Listed here are 14 crystals that contain carbon with their densities of states near the Fermi level, calculated at the TPSS level using Quantum ESPRESSO 7.5. The geometry of each crystal comes from a prior relaxation with r2SCAN. I obtained the mean atomic mass from the formula, not from the calculations.

```
crystal,mean atomic mass (u),DOS within 0.2 eV of the Fermi level (states/eV per atom)
TiMoCN (P3m1),42.5,0.874
ZrMoCN (P3m1),53.3,0.755
Mg2Co3Ni3C2 (P4mm),42.6,0.654
TaNb3C4 (Pmmm),63.5,0.342
ZrTi2MoC4 (C2/m),41.4,0.339
Nb2MoCN2 (P-6m2),53.6,0.310
SiC (WC type),20.0,0.278
Zr2Hf2CN3 (P3m1),74.2,0.258
ZrC (rock salt),51.6,0.151
Al2HgC2 (P-3m1),55.7,0.146
Si3C (P3m1),24.1,0.146
SiC (rock salt),20.0,0.116
SiC (NiAs type),20.0,0.104
Ca2LaPC (P4mm),52.4,0.074
```

Of the crystals in the table, TiMoCN has the highest density of states near the Fermi level (0.874 states/eV per atom) and Ca2LaPC the lowest (0.074 states/eV per atom). In this table, the mean atomic mass and the density of states near the Fermi level show no clear relation to each other. Taking the 4 crystals that contain molybdenum as a group, I obtain a mean density of states near the Fermi level of 0.570 states/eV per atom, against 0.227 states/eV per atom for all other entries.